Here we give the minimum direct gaps of 9 crystals that contain oxygen. The values come from SCAN calculations in VASP 6.6.1. The atomic positions and cells had been relaxed with PBEsol before these runs. Unlike the other columns, the mean atomic mass follows directly from the formula.

| crystal | structure | mean atomic mass (u) | minimum direct gap (eV) |
|---|---|---|---|
| CrW2MoO12 | Imm2 | 44.23 | 0.45 |
| ScInCu2O4 | P312 | 43.86 | 1.56 |
| SnO2 | P6_222 | 50.24 | 2.56 |
| PbZrO3 | cubic perovskite | 69.28 | 2.74 |
| LaAl2BiO6 | R32 | 49.78 | 3.10 |
| ScAlIn2O6 | R3 | 39.76 | 3.15 |
| CaZr2PbO6 | Pmm2 | 52.57 | 3.61 |
| NaNbO3 | R3m | 32.78 | 3.75 |
| HfO2 | P2_1/c | 70.16 | 4.57 |

HfO2 has the largest minimum direct gap in the table, 4.57 eV. CrW2MoO12 has the smallest, 0.45 eV. The mean atomic mass does not follow the minimum direct gap in any clear way here.